Crystals of three elements: formation energy, density and mean nearest-neighbour distance

For 20 crystals of three elements, the formation energy, density and mean nearest-neighbour distance were calculated with PBE in GPAW. The values are given below. Mean atomic masses are taken from the formulas, not from the calculations.

```
crystal    structure  formation energy (eV/atom)  mean atomic mass (u)  density (g/cm³)  mean nearest-neighbour distance (Å)
BC2N            Pmm2                     -0.1585                  12.2             3.42                                 1.55
KOs2S6         Fd-3m                     -0.0944                  68.0             4.69                                 2.47
AlIn3As4       P-43m                     -0.2987                  83.9             5.02                                 2.57
CdGeAs2        I-42d                     -0.0994                  83.7             5.30                                 2.53
Cd2BiCl          R3m                     -0.2687                 117.3             5.32                                 2.85
BePbS2          R-3m                     -0.3678                  70.1             6.19                                 2.55
Ge3Sn2Te5       C2/m                     -0.1492                 109.3             6.21                                 3.02
PbSnS2          R-3m                     -0.4761                  97.5             6.25                                 2.94
GaInN2          P3m1                     -0.0870                  53.1             6.30                                 2.03
MgAlAg2      Heusler                     -0.1888                  66.8             6.40                                 2.82
ZnHgSe2          R3m                     -0.4466                 106.0             6.53                                 2.54
Al2NiRu         P2_1                     -0.5332                  53.4             6.63                                 2.46
TiVGe4          F222                     -0.2876                  64.9             6.96                                 2.61
LiBiO3          R-3c                     -1.1902                  52.8             7.06                                 1.98
Y2Hf2O7        Fd-3m                     -3.5131                  58.8             7.38                                 2.14
NiRuGe2       Pmn2_1                     -0.2986                  76.3             8.76                                 2.42
TiWGe2          P4mm                     -0.1556                  94.2             9.91                                 2.69
TaNbN2          Amm2                     -1.1540                  75.5            11.49                                 2.23
Hf6TaC7         C2/m                     -0.9600                  95.4            12.79                                 2.30
TaWMo2          P2/m                     -0.0849                 139.2            14.10                                 2.76
```

Of all entries, the mean nearest-neighbour distance is largest for Ge3Sn2Te5, at 3.02 Å, and smallest for BC2N, at 1.55 Å. Crystals with a larger mean nearest-neighbour distance mostly have a higher mean atomic mass as well. Against the tendency, the mean atomic mass of MgAlAg2 is lower than that of Hf6TaC7 (66.8 u against 95.4 u), although MgAlAg2 has the larger mean nearest-neighbour distance (2.82 Å against 2.30 Å). Volumes calculated with PBE are usually slightly larger than measured ones, so the densities come out slightly too low.